Using FLEUR, the densities of states near the Fermi level of 10 crystals of space group R3m were calculated with PBEsol. The results are tabulated below. The calculations were performed on structures relaxed in advance with PBE. No calculation is involved in the mean atomic mass, which is fixed by the formula.

\begin{tabular}{lrr}
\hline
crystal & DOS within 0.2 eV of the Fermi level (states/eV per atom) & mean atomic mass (u) \\
\hline
Ga2SbP & 0.1 & 73 \\
Li3ZnSn & 0.2 & 41 \\
CoNi2Pd & 1.3 & 71 \\
Ge2SnPb & 0.1 & 118 \\
AgPtRh3 & 1.5 & 122 \\
HfNbSiC & 0.7 & 78 \\
AlInSbP & 0.1 & 74 \\
SrTiNi2Sb2 & 0.3 & 83 \\
Hf3N2 & 0.6 & 113 \\
AgInTe2 & 0.2 & 119 \\
\hline
\end{tabular}

Across the table, the mean atomic mass shows no clear dependence on the density of states near the Fermi level.